### The substitution energy, change in volume per atom and gap between filled and empty levels of sulfur-doped crystals

What follows is a table of 15 sulfur-doped crystals together with their substitution energy, change in volume per atom and gap between filled and empty levels. The values are not measured but calculated, using PBEsol as implemented in the unnamed plane-wave code.

| crystal | crystal structure | defect | substitution energy (eV) | change in volume (%) | gap between filled and empty levels (eV) |
|---|---|---|---|---|---|
| CdGeAs2 | I-42d | S-doped, cell of 32 atoms | -0.1 | 0.21 | 0.000 |
| SrSiO3 | cubic perovskite | S-doped, cell of 40 atoms | 5.7 | 8.04 | 2.238 |
| Sc2GaIn2N5 | R3m | S-doped, cell of 40 atoms | 1.5 | 2.73 | 0.000 |
| AlGa3P2N2 | Cm | S-doped, cell of 32 atoms | -0.1 | 3.92 | 0.000 |
| Cu3PSe4 | Pmn2_1 | S-doped, cell of 32 atoms | -0.3 | -1.13 | 0.049 |
| Ca3SiO | Imma | S-doped, cell of 30 atoms | 3.4 | 5.69 | 0.226 |
| Sc5InN6 | C2/m | S-doped, cell of 24 atoms | 1.2 | 4.13 | 0.000 |
| Al4SbP3 | Cm | S-doped, cell of 32 atoms | 0.0 | -0.63 | 0.000 |
| In3AgP2Te2 | P-4m2 | S-doped, cell of 32 atoms | -0.1 | 0.86 | 0.000 |
| ZnSnAs2 | I-42d | S-doped, cell of 32 atoms | -0.1 | 0.13 | 0.000 |
| ZnSnP2 | I-42d | S-doped, cell of 32 atoms | 0.1 | 0.75 | 0.000 |
| TiSi2Ge3N8 | Pm | S-doped, cell of 42 atoms | 2.5 | 2.76 | 0.000 |
| MgWO4 | P2/c | S-doped, cell of 24 atoms | 4.3 | 8.40 | 2.284 |
| ThSeO | P4/nmm | S-doped, cell of 24 atoms | -0.3 | -0.81 | 0.622 |
| GaCuO2 | Pna2_1 | S-doped, cell of 32 atoms | 1.6 | 3.23 | 0.143 |

Averaged over the 3 crystals that contain silicon, the substitution energy comes to 3.9 eV, compared with 0.6 eV for the remainder. A tendency can be seen between the two properties, in that a larger change in volume per atom usually comes with a higher substitution energy. A departure from this tendency is seen for S-doped AlGa3P2N2 and S-doped ZnSnP2. Of the two, S-doped AlGa3P2N2 has the larger change in volume per atom, 3.92 % compared with 0.75 %, whereas its substitution energy, -0.1 eV, is lower than the 0.1 eV of S-doped ZnSnP2. Another departure occurs between S-doped Sc5InN6 and S-doped TiSi2Ge3N8. Here S-doped Sc5InN6 combines the larger change in volume per atom, 4.13 % as against 2.76 %, with a substitution energy of 1.2 eV that is lower than that of S-doped TiSi2Ge3N8 (2.5 eV). All defects are taken to be neutral, with energies given for the exchange of atoms with the pure elements.